# Density, band gap and mean nearest-neighbour distance for crystals with the zinc-blende structure

Below you will find 7 crystals with the zinc-blende structure. Their density, band gap and mean nearest-neighbour distance were computed with r2SCAN50 in VASP.

| crystal | density (g/cm³) | band gap (eV) | mean nearest-neighbour distance (Å) |
|---|---|---|---|
| CaTe | 3.1 | 5.994 | 3.068 |
| CdTe | 5.8 | 3.915 | 2.814 |
| HgTe | 8.1 | 2.183 | 2.800 |
| ZnTe | 5.7 | 4.803 | 2.636 |
| InAs | 5.8 | 2.923 | 2.605 |
| BeTe | 5.2 | 4.746 | 2.427 |
| BN | 3.6 | 8.836 | 1.548 |

If you compare pairs of crystals, the one with the larger band gap mostly has the lower density. An example that breaks the pattern: ZnTe (band gap 4.803 eV, density 5.7 g/cm³) and BeTe (band gap 4.746 eV, density 5.2 g/cm³). Although the band gap of ZnTe is larger, its density is higher. Here is a clean group trend in band gap, decreasing at every step: ZnTe 4.803 eV, CdTe 3.915 eV, HgTe 2.183 eV. BN comes out on top in band gap, at 8.836 eV, while HgTe sits at the bottom with 2.183 eV.